### Crystals of four elements compared by minimum direct gap, effective electron mass and effective hole mass

We calculated the minimum direct gap, effective electron mass and effective hole mass of 8 crystals of four elements with r2SCAN+D4, using VASP 6.6.1, and collect the values below. The crystal structures had been relaxed with r2SCAN before these calculations. Mean atomic masses are taken from the formulas and do not depend on the calculations.

```json
[
  {"crystal": "Mg3Zn2CdO6", "structure": "P3m1", "minimum direct gap (eV)": 1.42, "electron mass (mₑ)": 0.33, "mean atomic mass (u)": 34, "hole mass (mₑ)": 1.3},
  {"crystal": "AlGa4As4P", "structure": "Imm2", "minimum direct gap (eV)": 1.43, "electron mass (mₑ)": 0.09, "mean atomic mass (u)": 64, "hole mass (mₑ)": 0.2},
  {"crystal": "AlInCu2O4", "structure": "P2/m", "minimum direct gap (eV)": 1.51, "electron mass (mₑ)": 0.57, "mean atomic mass (u)": 42, "hole mass (mₑ)": 1.2},
  {"crystal": "Cs2Tl2Br3Cl3", "structure": "Fmm2", "minimum direct gap (eV)": 1.51, "electron mass (mₑ)": 0.28, "mean atomic mass (u)": 102, "hole mass (mₑ)": 0.5},
  {"crystal": "MgCd2HgS4", "structure": "I-42m", "minimum direct gap (eV)": 1.61, "electron mass (mₑ)": 0.18, "mean atomic mass (u)": 72, "hole mass (mₑ)": 0.5},
  {"crystal": "Mg3Zn2CdTe6", "structure": "P3m1", "minimum direct gap (eV)": 1.63, "electron mass (mₑ)": 0.14, "mean atomic mass (u)": 90, "hole mass (mₑ)": 0.4},
  {"crystal": "Mg3Zn2CdSe6", "structure": "P3m1", "minimum direct gap (eV)": 1.85, "electron mass (mₑ)": 0.16, "mean atomic mass (u)": 66, "hole mass (mₑ)": 0.5},
  {"crystal": "SrCaC2O6", "structure": "Pmc2_1", "minimum direct gap (eV)": 5.50, "electron mass (mₑ)": 1.02, "mean atomic mass (u)": 25, "hole mass (mₑ)": 4.0}
]
```

Crystals with a larger effective electron mass mostly have a larger effective hole mass as well. Compare AlInCu2O4 and Mg3Zn2CdO6: the effective electron mass is 0.57 mₑ for AlInCu2O4 and 0.33 mₑ for Mg3Zn2CdO6, while the effective hole mass is 1.2 mₑ and 1.3 mₑ. Against the tendency, the effective hole mass of AlInCu2O4 is smaller.